The table lists the maximum zone-centre phonon frequency without LO shift and minimum optical phonon frequency of 13 crystals that contain zirconium, as calculated with PBE+D3(BJ) in GPAW. The mean atomic masses are obtained from the formulas, not from the calculations.

```
crystal     structure  max. phonon at Γ, no LO shift (cm⁻¹)  mean atomic mass (u)  min. optical phonon at Γ (cm⁻¹)
ZrPtSe4         P-3m1                                259.01                100.36                               34
Zr2Se3S          P3m1                                311.25                 75.24                               30
ZrHf2S6           R-3                                329.90                 71.17                               57
ZrHf3Se2S6         Pm                                328.58                 81.42                               26
ZrPI             P3m1                                320.29                 83.03                               95
ZrSeS            P3m1                                309.70                 67.42                              116
ZrHf2Se6        P-31m                                231.48                102.45                               58
ZrWS4           P-6m2                                407.72                 67.22                               25
ZrSnCl8            P2                                390.88                 49.35                               43
ZrSeS            C2/m                                311.99                 67.42                               66
ZrHf2Se6        P-3m1                                260.61                102.45                               21
ZrHfSe2S2          Pm                                306.56                 81.96                               65
ZrPtSe4          P2/m                                240.97                100.36                             -115
```

No clear connection between the minimum optical phonon frequency and the mean atomic mass can be seen among these crystals. The minimum optical phonon frequency is highest for ZrSeS (P3m1), at 116 cm⁻¹, and lowest for ZrPtSe4 (P2/m), at -115 cm⁻¹.

In the table of phonon frequencies, a negative entry denotes an imaginary frequency. Such a frequency indicates that the structure is not stable in the form considered.